This table collects the calculated longitudinal speed of sound and elastic constant C13 of 11 crystals of space group P-6m2 that contain silicon. All values come from PET-OMat-S calculations carried out in UPET.

```
crystal      longitudinal speed of sound (km/s)  C13 (GPa)
Ti2NbSiC2                                 8.270     130.10
TiNi6Si4                                  6.552     144.74
TiCo6Si2Ge4                               6.510     104.03
ZrNi6Si4                                  6.484     135.64
Mn3Fe3Si2                                 5.962      76.86
Co3SiGe                                   5.837     114.10
Y2NiSi3                                   5.647      55.97
NaScNi4Si2                                4.971      19.44
SiSn                                      4.756      20.01
NaYNi4Si2                                 4.642      16.86
NaLaNi4Si2                                4.539      26.27
```

The highest elastic constant C13 in the table belongs to TiNi6Si4, at 144.74 GPa, and the lowest to NaYNi4Si2, at 16.86 GPa. There is a general tendency for a higher elastic constant C13 to be accompanied by a higher longitudinal speed of sound.

NaLaNi4Si2 is an exception: its elastic constant C13 is higher than that of NaScNi4Si2 (26.27 GPa against 19.44 GPa), yet its longitudinal speed of sound is lower (4.539 km/s against 4.971 km/s). The elastic constant C13 follows no single direction through the series NaScNi4Si2 19.44 GPa, NaYNi4Si2 16.86 GPa, NaLaNi4Si2 26.27 GPa.